Crystals that contain zirconium compared by band gap, shear modulus and bulk modulus

The table below lists the band gap, shear modulus and bulk modulus of 6 crystals that contain zirconium, calculated with LDA in VASP. The band gaps obtained with LDA generally fall below the measured ones.

\begin{tabular}{lrrr}
\hline
crystal & band gap (eV) & shear modulus (GPa) & bulk modulus (GPa) \\
\hline
ZrGeO4 (Cmmm) & 1.379 & 111 & 237.8 \\
Ba3ZrHf2O9 (P4/mmm) & 3.317 & 111 & 182.9 \\
SrZr2PbO6 (Fm-3m) & 2.980 & 92 & 179.8 \\
ZrGe2SnO6 (P4/mmm) & 1.593 & 75 & 182.4 \\
ZrMoSi2 (Pmm2) & 0.000 & 66 & 165.0 \\
ZrC (zinc blende) & 0.374 & 36 & 159.9 \\
\hline
\end{tabular}

The band gap is largest for Ba3ZrHf2O9, where it reaches 3.317 eV, and smallest for ZrMoSi2, where it comes to 0.000 eV. We can see a general tendency here: where the shear modulus is higher, the band gap is mostly larger as well. Looking closely, ZrGeO4 and SrZr2PbO6 do not fit the pattern. The shear modulus is 111 GPa for ZrGeO4 and 92 GPa for SrZr2PbO6, while the band gap is 1.379 eV for ZrGeO4 and 2.980 eV for SrZr2PbO6, so the band gap of ZrGeO4 is smaller.